The table lists the degree of spin polarisation near the Fermi level and maximum atomic spin moment of 13 crystals that contain manganese. All values were calculated with revPBE in FLEUR MaX-R8.1. The structures come from an earlier relaxation with PBEsol.

```
crystal,degree of spin polarisation (%),max. spin moment of an atom (μB)
MnNi6Pt (Pmm2),60.6,3.300
Mn3Ga (I4/mmm),49.9,2.651
MnCuPt (P3m1),34.8,3.374
MnNiPtRu (Pmmm),33.2,2.855
MnFeNi3Pd3 (Pmm2),40.0,3.632
MnCo2Ge (Heusler),98.4,2.966
Mn3InN (Pm-3m),29.2,1.089
MnCoNi6 (Pmm2),58.0,3.050
Mn2Ni5Pt (P4/mmm),10.6,3.260
MnCoNiPt (Pmmm),31.7,2.914
MnCoNi5Os (Pmm2),3.0,3.321
MnGaCo2 (Heusler),74.5,2.633
Mn3SnN (Pm-3m),13.9,0.869
```

Sorting by maximum atomic spin moment leaves the degree of spin polarisation near the Fermi level scattered without a visible pattern. MnFeNi3Pd3 has the largest maximum atomic spin moment in the table, at 3.632 μB. Mn3SnN has the smallest maximum atomic spin moment, at 0.869 μB.